Calculations with r2SCAN in VASP supply the density, volume per atom, effective hole mass and band gap of the 8 crystals of space group Cc shown below.

<table>
<tr><th>crystal</th><th>density (g/cm³)</th><th>volume per atom (Å³)</th><th>hole mass (mₑ)</th><th>band gap (eV)</th></tr>
<tr><td>Si5GeN8</td><td>3.6</td><td>10.73</td><td>1.41</td><td>4.8</td></tr>
<tr><td>GaAl3As4</td><td>4.1</td><td>22.85</td><td>0.23</td><td>1.8</td></tr>
<tr><td>Li2SnTe3</td><td>4.4</td><td>32.75</td><td>0.46</td><td>1.3</td></tr>
<tr><td>AlAgSeS</td><td>4.5</td><td>22.78</td><td>0.61</td><td>2.1</td></tr>
<tr><td>AlGa2As3</td><td>4.7</td><td>22.80</td><td>0.21</td><td>1.4</td></tr>
<tr><td>Ga2Se3</td><td>5.0</td><td>25.15</td><td>0.41</td><td>1.6</td></tr>
<tr><td>ZnInSiN3</td><td>5.8</td><td>11.85</td><td>0.81</td><td>2.0</td></tr>
<tr><td>AlAuSeS</td><td>6.0</td><td>23.11</td><td>0.44</td><td>1.9</td></tr>
</table>

The values of volume per atom lie between 10.73 Å³, found for Si5GeN8, and 32.75 Å³, found for Li2SnTe3. In general, a larger volume per atom is accompanied by a smaller band gap, though the relation is not strict. The tendency does not hold for AlAuSeS and AlGa2As3. With a volume per atom of 23.11 Å³, AlAuSeS lies above AlGa2As3 at 22.80 Å³, yet the band gap of AlAuSeS is larger, with 1.9 eV against 1.4 eV.